Here we look at 14 oxygen vacancies. For each one, the maximum shift of a host atom and outward shift of the neighbours were calculated with r2SCAN, using the unnamed code.

```json
[
  {"crystal": "Ti3NbO8", "crystal structure": "Cmmm", "defect": "O vacancy (site 3 of 3), cell of 23 atoms", "max. shift of a host atom (Å)": 0.4, "mean outward shift of neighbours (Å)": 0.329},
  {"crystal": "TiO2", "crystal structure": "P4_2/mnm", "defect": "O vacancy, cell of 47 atoms", "max. shift of a host atom (Å)": 0.3, "mean outward shift of neighbours (Å)": 0.308},
  {"crystal": "HfTi2VO8", "crystal structure": "Pm", "defect": "O vacancy (site 4 of 8), cell of 23 atoms", "max. shift of a host atom (Å)": 0.3, "mean outward shift of neighbours (Å)": 0.244},
  {"crystal": "Na2O", "crystal structure": "antifluorite", "defect": "O vacancy, cell of 47 atoms", "max. shift of a host atom (Å)": 0.1, "mean outward shift of neighbours (Å)": 0.133},
  {"crystal": "Mg2BiO4", "crystal structure": "spinel", "defect": "O vacancy, cell of 27 atoms", "max. shift of a host atom (Å)": 0.2, "mean outward shift of neighbours (Å)": 0.123},
  {"crystal": "YScSiO5", "crystal structure": "C2", "defect": "O vacancy (site 2 of 10), cell of 31 atoms", "max. shift of a host atom (Å)": 0.1, "mean outward shift of neighbours (Å)": 0.025},
  {"crystal": "Zr2HfTiO8", "crystal structure": "C222", "defect": "O vacancy (next to 1 Ti and 2 Zr), cell of 35 atoms", "max. shift of a host atom (Å)": 0.1, "mean outward shift of neighbours (Å)": -0.018},
  {"crystal": "MgZn3Cd2O6", "crystal structure": "Cm", "defect": "O vacancy (site 1 of 6), cell of 35 atoms", "max. shift of a host atom (Å)": 0.3, "mean outward shift of neighbours (Å)": -0.156},
  {"crystal": "KClO3", "crystal structure": "R3m", "defect": "O vacancy, cell of 44 atoms", "max. shift of a host atom (Å)": 0.2, "mean outward shift of neighbours (Å)": -0.161},
  {"crystal": "YScSi2O7", "crystal structure": "C2/m", "defect": "O vacancy (site 5 of 5), cell of 43 atoms", "max. shift of a host atom (Å)": 0.2, "mean outward shift of neighbours (Å)": -0.224},
  {"crystal": "CuPbAsO4", "crystal structure": "P-1", "defect": "O vacancy (site 1 of 4), cell of 27 atoms", "max. shift of a host atom (Å)": 0.2, "mean outward shift of neighbours (Å)": -0.229},
  {"crystal": "Na4SeSO8", "crystal structure": "F222", "defect": "O vacancy (4-fold site), cell of 27 atoms", "max. shift of a host atom (Å)": 0.3, "mean outward shift of neighbours (Å)": -0.246},
  {"crystal": "Si2GeO6", "crystal structure": "C2", "defect": "O vacancy (site 2 of 3), cell of 35 atoms", "max. shift of a host atom (Å)": 0.4, "mean outward shift of neighbours (Å)": -0.281},
  {"crystal": "Ag2P2O7", "crystal structure": "C2/m", "defect": "O vacancy (site 3 of 3), cell of 32 atoms", "max. shift of a host atom (Å)": 1.3, "mean outward shift of neighbours (Å)": -0.426}
]
```

There is no clear link between the maximum shift of a host atom and the outward shift of the neighbours among these crystals. The outward shift of the neighbours ranges from −0.426 Å for the O vacancy in Ag2P2O7 up to 0.329 Å for the O vacancy in Ti3NbO8.